This table reports calculated band gap and mean nearest-neighbour distance for 20 crystals that contain scandium. The calculations were made with RPBE in SIESTA 5.4.2.

| crystal | structure | band gap (eV) | mean nearest-neighbour distance (Å) |
|---|---|---|---|
| YSc2AlO6 | R3 | 4.361 | 2.0301 |
| Sc2AlGaO6 | R3 | 4.299 | 1.9697 |
| Sc2O3 | R-3c | 4.109 | 2.0873 |
| Sc2AlInO6 | R3 | 3.378 | 2.0136 |
| KScHf2O6 | Amm2 | 3.355 | 2.1063 |
| ScAlN2 | P3m1 | 3.138 | 1.9640 |
| ScAl2InO6 | R3 | 3.136 | 1.9547 |
| LaSc2BiO6 | R32 | 1.830 | 2.1735 |
| Sc2InN3 | Immm | 1.171 | 2.2630 |
| ScAlN2 | I4_1/amd | 0.997 | 2.0620 |
| ScN | P6_3/mmc | 0.508 | 2.1663 |
| Sc2GeTe4 | I-4m2 | 0.336 | 2.9432 |
| SrScCu10 | P6/mmm | 0.000 | 2.6033 |
| Lu2ScGa9 | P-3m1 | 0.000 | 2.9821 |
| La3ScN | Pm-3m | 0.000 | 2.8340 |
| ScB2 | P6/mmm | 0.000 | 2.0630 |
| ScGeSbS4 | I-4m2 | 0.000 | 2.6551 |
| Ca2ScAuO4 | P4/mmm | 0.000 | 2.2560 |
| Lu2ScZn9 | P-3m1 | 0.000 | 2.9230 |
| ScCu | CsCl type | 0.000 | 2.8407 |

As a tendency, the mean nearest-neighbour distance and the band gap run in opposite directions: the crystals whose mean nearest-neighbour distance is larger mostly have a band gap that is smaller. The tendency does not hold for Sc2InN3 and ScB2. The mean nearest-neighbour distance is 2.2630 Å for Sc2InN3 and 2.0630 Å for ScB2, so it is larger for Sc2InN3, whereas the band gap of Sc2InN3 (1.171 eV) is larger than that of ScB2 (0.000 eV). Sc2GeTe4 and SrScCu10 also depart from the tendency. Although the mean nearest-neighbour distance of Sc2GeTe4 is larger, at 2.9432 Å compared with 2.6033 Å for SrScCu10, its band gap (0.336 eV) is larger than that of SrScCu10 (0.000 eV). The 8 crystals that contain oxygen have a mean band gap of 3.058 eV, and the others one of 0.512 eV. A similar mean nearest-neighbour distance need not mean a similar band gap. YSc2AlO6 and ScAlN2 (I4_1/amd) have mean nearest-neighbour distances of 2.0301 Å and 2.0620 Å, but band gaps of 4.361 eV and 0.997 eV.